### Distance to the site's neighbours and change in volume per atom for a set of point defects in crystals that contain iridium

The distance to the site's neighbours and change in volume per atom given below were computed for 13 point defects in crystals that contain iridium at the LAK level, with VASP used for all runs.

```
crystal     crystal structure                                                                 defect  mean distance to neighbours (Å)  change in volume (%)
PdPtIr2Si4                 Pm                                                                 25% In                             2.80                10.557
Ir3WO8                   Immm                                             Bi-doped, cell of 24 atoms                             2.25                 4.444
IrRuO4                   Cmmm    Cl-doped, −1.5% biaxial strain in the (100) plane, cell of 24 atoms                             2.25                 4.204
IrO2                   rutile                                                                12.5% C                             1.94                 1.779
NiIrAs                 P4/nmm                                                                 25% Cu                             2.66                 1.588
Pt3IrSi3Ge                 Pm                                                               16.7% Ga                             2.72                 1.548
IrSn2                fluorite                                                                 25% Sb                             2.78                 0.903
Ti2PtIrSi4                 Pm                      12.5% Hf, +1.5% biaxial strain in the (100) plane                             2.86                 0.779
PtIr                     Pmmn                                             Au-doped, cell of 32 atoms                             2.83                 0.571
Al3Ir                P6_3/mmc                                                                 25% Pt                             2.69                 0.417
Ti6Al16Ir7              Fm-3m                                             Nb-doped, cell of 29 atoms                             3.07                 0.038
PdIr2W                  P-6m2  Pt-doped, +0.75% biaxial strain in the (0001) plane, cell of 36 atoms                             2.84                -0.015
LuIr                CsCl type                                                                 25% Sc                             2.90                -2.802
```

Where a crystal has a larger distance to the site's neighbours than another, its change in volume per atom is in most cases smaller. Exceptions exist, such as PdPtIr2Si4 with 25% In compared with NiIrAs with 25% Cu. The distance to the site's neighbours of PdPtIr2Si4 with 25% In (2.80 Å) is larger than that of NiIrAs with 25% Cu (2.66 Å), but its change in volume per atom (10.557 %) is larger than 1.588 %. Of all entries, Nb-doped Ti6Al16Ir7 has the largest distance to the site's neighbours, at 3.07 Å, while IrO2 with 12.5% C has the smallest distance to the site's neighbours, at 1.94 Å. Averaged over the 3 crystals that contain oxygen, the distance to the site's neighbours comes to 2.15 Å, while the other crystals give a mean of 2.81 Å. A pair with nearly identical distance to the site's neighbours is PdPtIr2Si4 with 25% In and Pt-doped PdIr2W, at 2.80 Å and 2.84 Å. Their values of change in volume per atom, 10.557 % and -0.015 %, are quite different.